Below are mean nearest-neighbour distance, bulk modulus and transverse speed of sound of 11 crystals of space group I4mm, all computed with PBEsol in VASP 6.6.1.

| crystal | mean nearest-neighbour distance (Å) | bulk modulus (GPa) | transverse speed of sound (km/s) |
|---|---|---|---|
| YZnPt | 2.7976 | 113 | 1.7 |
| Cd2SnSe2S | 2.7191 | 65 | 2.0 |
| ZrHfZn | 2.8723 | 113 | 2.2 |
| BaSr2CaSb2O | 2.7983 | 38 | 2.2 |
| K4Mg4Sb3As | 3.0484 | 25 | 2.2 |
| AlCoAg | 2.4873 | 148 | 2.8 |
| Al2NiAgRu | 2.5352 | 166 | 3.2 |
| BaLaAlO4 | 2.1229 | 147 | 3.3 |
| TiAlRu | 2.5976 | 175 | 3.4 |
| AlFeMo | 2.4825 | 217 | 3.8 |
| YScInN3 | 2.2570 | 178 | 4.2 |

Crystals with a higher transverse speed of sound mostly have a higher bulk modulus as well. Compare K4Mg4Sb3As with YZnPt. With 2.2 km/s, K4Mg4Sb3As has the higher transverse speed of sound (against 1.7 km/s), yet its bulk modulus of 25 GPa is lower than the 113 GPa of YZnPt.

For the 5 crystals that contain aluminium, the mean transverse speed of sound comes to 3.3 km/s. The remaining crystals give 2.4 km/s. The transverse speed of sound is highest for YScInN3, at 4.2 km/s, and lowest for YZnPt, at 1.7 km/s.